This table collects HSE06@PBE results for the ionisation energy, electron affinity and minimum direct gap of 16 films with (10-10) faces that contain selenium. I performed the calculations with GPAW 26.7.0. The geometries come from an earlier relaxation with PBEsol, not from the method used for the properties.

| crystal | crystal structure | film | ionisation energy (eV) | electron affinity (eV) | minimum direct gap (eV) |
|---|---|---|---|---|---|
| Sn3Te2Se(10-10) | P-3m1 | 15.1 Å | 4.272 | 4.00 | 0.27 |
| Al5InSeC3S2(10-10) | – | 10 Å, In at the surface | 5.035 | 3.31 | 1.77 |
| Al6SeC3S2(10-10) | – | 10 Å, Al at the surface | 5.306 | 2.88 | 2.43 |
| Zn4TeSe3(10-10) | – | 14 Å, Te at the surface | 5.350 | 3.48 | 1.87 |
| Pb6SeS5(10-10) | P-3m1 | 7.3 Å | 5.486 | 3.99 | 1.58 |
| Cd3TeSe2(10-10) | – | 11 Å, Te at the surface | 5.516 | 4.05 | 1.46 |
| Zn3Te2Se(10-10) | – | 11 Å, Se at the surface | 5.920 | 3.50 | 2.42 |
| Cd3Te2Se(10-10) | – | 12 Å, Se at the surface | 5.926 | 4.06 | 1.86 |
| Zn2CdSe3(10-10) | P6_3mc | 7.1 Å | 6.161 | 3.76 | 2.41 |
| CdSe(10-10) | wurtzite | 7.4 Å | 6.214 | 4.09 | 2.13 |
| Zn2TeSe(10-10) | – | 7 Å, Se at the surface | 6.250 | 3.49 | 2.76 |
| ZnSe(10-10) | wurtzite | 10.3 Å | 6.317 | 3.59 | 2.72 |
| Cd3Se2S(10-10) | – | 11 Å, S at the surface | 6.418 | 4.35 | 2.06 |
| Zn4Se3S(10-10) | – | 14 Å, S at the surface | 6.455 | 3.69 | 2.77 |
| Si5Se2O8(10-10) | – | 7 Å, Se at the surface | 6.835 | 4.28 | 2.56 |
| MgSe(10-10) | wurtzite | 7.3 Å | 6.947 | 3.25 | 3.70 |

MgSe(10-10) shows the largest minimum direct gap in the table, 3.70 eV, while Sn3Te2Se(10-10) shows the smallest, 0.27 eV. A larger minimum direct gap mostly goes along with a higher ionisation energy in this set. Compare Al6SeC3S2(10-10) and Cd3Te2Se(10-10). The minimum direct gap of Al6SeC3S2(10-10) is larger (2.43 eV against 1.86 eV), but its ionisation energy is lower (5.306 eV against 5.926 eV), contrary to the tendency.